Results for gallium-doped crystals that contain antimony: gap between filled and empty levels, distance to the site's neighbours, change in volume per atom and substitution energy

Calculations with PBEsol in VASP 6.6.1 provided the gap between filled and empty levels, distance to the site's neighbours, change in volume per atom and substitution energy of 10 gallium-doped crystals that contain antimony, which are listed in the table below.

```
crystal     crystal structure                                                                defect  gap between filled and empty levels (eV)  mean distance to neighbours (Å)  change in volume (%)  substitution energy (eV)
BaAl2Sb2O7                R32                                            Ga-doped, cell of 48 atoms                                      3.24                           1.8369                 0.579                       2.9
BSb               zinc blende                                            Ga-doped, cell of 54 atoms                                      0.58                           2.4796                 1.912                       0.3
Al2SbAs                  C222                                            Ga-doped, cell of 24 atoms                                      0.95                           2.5601                −0.126                       0.1
In3SbAs2                   Cm                                            Ga-doped, cell of 24 atoms                                      0.02                           2.5770                −1.682                      −0.1
InAlSb2                 P-4m2  Ga-doped, −2.25% biaxial strain in the (001) plane, cell of 32 atoms                                      0.43                           2.6492                −0.073                       0.0
AlSb              zinc blende                                            Ga-doped, cell of 32 atoms                                      0.98                           2.6550                −0.158                       0.0
ZnSnSb2                 I-42d                                            Ga-doped, cell of 32 atoms                                      0.00                           2.6609                −1.702                      −0.1
AlIn2Sb3                I-4m2                                            Ga-doped, cell of 30 atoms                                      0.08                           2.6821                −0.026                       0.0
LiZnSb                 P6_3mc                                            Ga-doped, cell of 24 atoms                                      0.00                           2.8175                 1.355                       0.7
KCdSb                  P4/nmm                                            Ga-doped, cell of 24 atoms                                      0.00                           2.8573                 0.091                       0.2
```

Of the crystals in the table, 5 contain aluminium. Their mean gap between filled and empty levels is 1.14 eV, against 0.12 eV for the others. For most pairs of crystals, the one with the larger gap between filled and empty levels has the smaller distance to the site's neighbours. The trend does not hold for Ga-doped AlSb and Ga-doped BSb. Although the gap between filled and empty levels of Ga-doped AlSb is larger, at 0.98 eV compared with 0.58 eV, its distance to the site's neighbours is larger: 2.6550 Å against 2.4796 Å.